# Computed formation energy, volume per atom and density for a set of crystals of space group P4/mmm

The table below lists the formation energy, volume per atom and density of 7 crystals of space group P4/mmm, as calculated with PBE in VASP. The mean atomic mass listed here is derived from the formula, not computed by the workflow.

| crystal | formation energy (eV/atom) | volume per atom (Å³) | mean atomic mass (u) | density (g/cm³) |
|---|---|---|---|---|
| Ba3Zr2SnO9 | −2.929 | 15.032 | 57.1 | 6.31 |
| ZrHfSn2O6 | −2.394 | 14.354 | 60.3 | 6.98 |
| Nb3GeO8 | −2.155 | 10.677 | 39.9 | 6.21 |
| Ba2InAgO4 | −1.846 | 19.166 | 70.2 | 6.08 |
| MnCuO2 | −0.959 | 10.528 | 37.6 | 5.93 |
| Ni3RuSi8 | −0.362 | 13.811 | 41.8 | 5.03 |
| FeNi | −0.065 | 11.284 | 57.3 | 8.43 |

The two properties tend to move together: where the mean atomic mass is higher, the volume per atom is usually larger too. The comparison between ZrHfSn2O6 and Ba3Zr2SnO9 departs from this pattern, since ZrHfSn2O6 has the higher mean atomic mass, 60.3 u against 57.1 u, while its volume per atom is smaller, 14.354 Å³ against 15.032 Å³. Of the crystals in the table, Ba2InAgO4 has the largest volume per atom, at 19.166 Å³, and MnCuO2 the smallest volume per atom, at 10.528 Å³.